# Crystals that contain caesium and their volume per atom and Poisson's ratio

The table below lists the volume per atom and Poisson's ratio of 10 crystals that contain caesium. All values were calculated with PBEsol in VASP.

| crystal | structure | volume per atom (Å³) | Poisson's ratio |
|---|---|---|---|
| CsAu3O2 | P-3m1 | 25.406 | 0.3520 |
| CsAgO | Cmcm | 29.160 | 0.4104 |
| Cs3BrCl2 | P-6m2 | 42.531 | 0.3174 |
| Cs3LiF4 | Pm-3m | 23.989 | 0.3111 |
| CsPbI3 | cubic perovskite | 49.103 | 0.3115 |
| Cs3RbBr4 | Pm-3m | 45.262 | 0.2997 |
| CsNbF6 | R-3 | 18.272 | 0.2257 |
| CsRbAg4I6 | Amm2 | 37.873 | 0.2964 |
| CsZnSb | P-6m2 | 35.187 | 0.2324 |
| CsPbI3 | P4/mbm | 47.163 | 0.3359 |

- The Poisson's ratio ranges from 0.2257 for CsNbF6 to 0.4104 for CsAgO.
- There is no discernible relation between the Poisson's ratio and the volume per atom in these data.
- With Poisson's ratios of 0.3111 and 0.3115, Cs3LiF4 and CsPbI3 (cubic perovskite) are close in Poisson's ratio. In volume per atom they are far apart, at 23.989 Å³ and 49.103 Å³.